Minimum optical phonon frequency, shear modulus and elastic constant C12 of crystals of space group P-6m2

For 14 crystals of space group P-6m2, minimum optical phonon frequency, shear modulus and elastic constant C12 were computed at the MACE-MPA-0 level with MACE, as listed below.

```
crystal     min. optical phonon at Γ (cm⁻¹)  shear modulus (GPa)  C12 (GPa)
Tl3BrCl2                              19.79                  4.9       16.8
Na6GeSe                               48.71                  6.5       17.5
Sc2GaInSe6                          -103.70                 12.9       61.8
Y2AgAuO4                              38.72                 30.4       62.6
Ti4AlInN2                             78.51                 97.2       76.8
Sc2GaInS6                           -149.57                 20.5       77.6
Na2LiSbO4                             95.88                 15.2       89.0
Zr4ZnPbC2                             49.77                 57.2       92.7
W2P3                                  85.08                 80.6      141.8
Sc2GaInO6                           -123.83                 62.9      153.8
Cr3WN4                               102.24                132.6      190.6
NiPd2RuGe2                            37.32                 22.8      201.2
PtRu7                                 59.26                183.5      203.2
HfNb3C2N2                             91.18                137.0      211.9
```

As a rule, the entries with higher shear moduli also show higher elastic constants C12. The trend breaks for Ti4AlInN2 and NiPd2RuGe2. Although the shear modulus of Ti4AlInN2 is higher, at 97.2 GPa against 22.8 GPa, its elastic constant C12 of 76.8 GPa is lower than the 201.2 GPa of NiPd2RuGe2. Y2AgAuO4 and Na2LiSbO4 also go against the tendency. The shear modulus of Y2AgAuO4 is higher, 30.4 GPa compared with 15.2 GPa, while the elastic constant C12 of Y2AgAuO4 is lower, 62.6 GPa compared with 89.0 GPa for Na2LiSbO4. Of all entries, PtRu7 reaches the highest shear modulus (183.5 GPa), while Tl3BrCl2 has the lowest (4.9 GPa). Where the phonon table shows a negative frequency, read it as imaginary. The structure in that form is not stable.